# Computed values of effective hole mass and band gap, crystals that contain phosphorus

For 9 crystals that contain phosphorus, we calculated the effective hole mass and band gap with LDA, using SIESTA 5.4.2. The results are collected in the following table.

| crystal | structure | hole mass (mₑ) | band gap (eV) |
|---|---|---|---|
| Mg6As3P | R-3m | 0.4 | 0.52 |
| Ga2Sb2As3P | Pm | 0.4 | 0.61 |
| Al4As3P | Cm | 0.3 | 1.65 |
| Ca3P2 | P-3m1 | 0.3 | 0.59 |
| Al2Ga2InP5 | Imm2 | 0.3 | 1.33 |
| GaBSbP | P3m1 | 0.2 | 0.64 |
| Al2Ga2SbP3 | Pm | 0.2 | 0.56 |
| SrZn2P2 | P-3m1 | 0.2 | 0.74 |
| AlGa4Sb2P3 | Cm | 0.2 | 0.53 |

For these crystals, the band gap and the effective hole mass appear to be unrelated. Averaged over the 4 crystals that contain aluminium, the band gap is 1.02 eV. For the remaining crystals the mean is 0.62 eV. Mg6As3P and AlGa4Sb2P3 have nearly the same band gap (0.52 eV and 0.53 eV), but clearly different values of the effective hole mass: 0.4 mₑ and 0.2 mₑ.

Measured band gaps are usually larger than those calculated with LDA. A calculation of this kind doesn't tell us whether a crystal can be made. Some of the crystals listed here exist only on paper.